The table lists the Poisson's ratio and bulk modulus of 10 crystals that contain lead, all calculated with PET-MAD-S 1.6 in UPET.

| crystal | structure | Poisson's ratio | bulk modulus (GPa) |
|---|---|---|---|
| Si11Pb | Cm | 0.244 | 78 |
| Si5Ge3PbC3 | Cm | 0.254 | 103 |
| MgPbSeS | P3m1 | 0.259 | 55 |
| PbS | rock salt | 0.291 | 57 |
| CsPbI3 | P4/mbm | 0.319 | 16 |
| CdPbAsP | P-4 | 0.322 | 52 |
| ZnCu2PbSe2S2 | Fmm2 | 0.333 | 63 |
| Nb6InPb | Pm-3 | 0.335 | 140 |
| CdPbAs2 | P-4m2 | 0.335 | 50 |
| Al3Pd4Pb | R3 | 0.337 | 127 |

Of all entries, Al3Pd4Pb has the highest Poisson's ratio, 0.337, and Si11Pb the lowest, 0.244. The Poisson's ratio and the bulk modulus show no clear relation in this table. A similar Poisson's ratio does not guarantee a similar bulk modulus. ZnCu2PbSe2S2 and Nb6InPb have Poisson's ratios of 0.333 and 0.335 but bulk moduli of 63 GPa and 140 GPa.